Results for films that contain tantalum, mean nearest-neighbour distance and surface energy

Below are the mean nearest-neighbour distance and surface energy for 14 films that contain tantalum, calculated with PET-OMAD-S as implemented in UPET 0.3.1.

| crystal | crystal structure | film | mean nearest-neighbour distance (Å) | surface energy (J/m²) |
|---|---|---|---|---|
| NaTaO3(001) | Pnma | 11.1 Å | 1.9908 | 1.114 |
| TaGeC2(10-10) | P6_3mc | 5.6 Å | 1.9553 | 1.701 |
| Ta3SiGe5(001) | C2 | 6.8 Å | 2.6293 | 1.738 |
| TiTaSi3Ge(100) | C2 | 4.3 Å | 2.5501 | 1.744 |
| Hf2Ta3(100) | C2/m | 13.8 Å | 2.7885 | 1.884 |
| TaAs(100) | I4_1md | 3.4 Å | 2.5302 | 1.971 |
| TaSi2(0001) | P6_222 | 11.0 Å | 2.5546 | 2.257 |
| TaNbC2(11-20) | P-6m2 | 6.1 Å | 2.1110 | 2.563 |
| ZrTaN2(11-20) | P-6m2 | 9.2 Å | 2.1252 | 2.581 |
| Ta8W(100) | I4/mmm | 14.7 Å | 2.7523 | 2.698 |
| TaMo(010) | Cmmm | 11.5 Å | 2.7094 | 2.750 |
| HfTaC2(11-20) | R-3m | 4.8 Å | 2.1732 | 3.837 |
| ZrTa2C3(10-10) | P-3m1 | 8.3 Å | 2.0987 | 4.026 |
| Zr3Ta2C5(100) | R-3m | 8.4 Å | 2.1342 | 4.332 |

The mean nearest-neighbour distance does not follow the surface energy in any clear way in this set. The 3 crystals that contain zirconium have a mean surface energy of 3.646 J/m², against 2.205 J/m² for the rest. The surface energy is highest for Zr3Ta2C5(100), at 4.332 J/m², and lowest for NaTaO3(001), at 1.114 J/m².